Transverse speed of sound, Poisson's ratio and mean nearest-neighbour distance of crystals of space group Cmmm that contain silicon

We tabulate the transverse speed of sound, Poisson's ratio and mean nearest-neighbour distance for 16 crystals of space group Cmmm that contain silicon. Every entry was calculated. The method is MACE-MPA-0, and the program is MACE.

```
crystal      transverse speed of sound (km/s)  Poisson's ratio  mean nearest-neighbour distance (Å)
Si3GeO8                                  6.27             0.22                               1.7911
SiGeO4                                   5.70             0.22                               1.8246
TiSiGe2O8                                5.21             0.24                               1.8543
TiWSi4                                   4.54             0.22                               2.5955
NbW3Si8                                  4.52             0.23                               2.6181
VW3Si8                                   4.51             0.24                               2.5846
HfSiGe2O8                                4.49             0.25                               1.8759
SiGeSn2O8                                4.38             0.26                               1.8802
TaW3Si8                                  4.33             0.23                               2.6220
HfSiGeSnO8                               4.11             0.27                               1.8783
Hf2SiGeO8                                3.90             0.27                               1.8775
Mn3Co2NiSi6                              3.80             0.28                               2.3775
ZrNbNi4Si4                               3.52             0.30                               2.3726
ZrHfNi4Si4                               3.26             0.29                               2.3923
Ni3IrSi8                                 2.68             0.38                               2.3644
Hf3TiSi4                                 2.46             0.31                               2.6052
```

The highest transverse speed of sound belongs to Si3GeO8, with 6.27 km/s. The lowest belongs to Hf3TiSi4, with 2.46 km/s. Crystals with a higher transverse speed of sound mostly have a lower Poisson's ratio. This is a tendency, not a strict rule. Compare TiSiGe2O8 with NbW3Si8. The transverse speed of sound is higher for TiSiGe2O8, at 5.21 km/s against 4.52 km/s. The Poisson's ratio of TiSiGe2O8, 0.24, is nevertheless higher than that of NbW3Si8, 0.23.